The table lists defect formation energy and maximum gap near the Fermi level for 12 tin interstitials, calculated with PBEsol in VASP.

\begin{tabular}{lrrrr}
\hline
crystal & crystal structure & defect & defect formation energy (eV) & max. gap near the Fermi level (eV) \\
\hline
Si4SnC5 & I-4m2 & Sn interstitial, cell of 51 atoms & 10.807 & 0.3 \\
Ba2TiSnO6 & Fm-3m & Sn interstitial, cell of 31 atoms & 8.724 & 0.8 \\
Mg2GeSnO6 & R3 & Sn interstitial, cell of 41 atoms & 6.540 & 1.7 \\
SnC & P3m1 & Sn interstitial, cell of 31 atoms & 5.968 & 0.2 \\
SnO2 & Pbca & Sn interstitial, cell of 49 atoms & 4.348 & 0.6 \\
Si5SnN8 & Pm & Sn interstitial, cell of 29 atoms & 3.904 & 1.4 \\
Zn3CdSn2O8 & Imm2 & Sn interstitial, cell of 29 atoms & 3.842 & 0.5 \\
MgSnO2 & P2\_1/m & Sn interstitial, cell of 33 atoms & 2.339 & 0.5 \\
CdCu2SnS4 & I-42m & Sn interstitial, cell of 33 atoms & 2.175 & 0.4 \\
SrMoSnO6 & P312 & Sn interstitial, cell of 28 atoms & 1.400 & 1.3 \\
K5SnAs3 & P2\_1/c & Sn interstitial, cell of 37 atoms & 1.260 & 0.3 \\
SiGe2SnO8 & C2 & Sn interstitial, cell of 25 atoms & 0.676 & 1.9 \\
\hline
\end{tabular}

Maximum gap near the Fermi level ranges from 0.2 eV for the Sn interstitial in SnC to 1.9 eV for the Sn interstitial in SiGe2SnO8. Sorting the entries by maximum gap near the Fermi level does not produce any recognizable order in defect formation energy. For the subset of 7 crystals that contain oxygen, the average maximum gap near the Fermi level is 1.0 eV. The complementary subset averages 0.5 eV. The energies listed are those of neutral defects, where atoms are exchanged with the pure elements.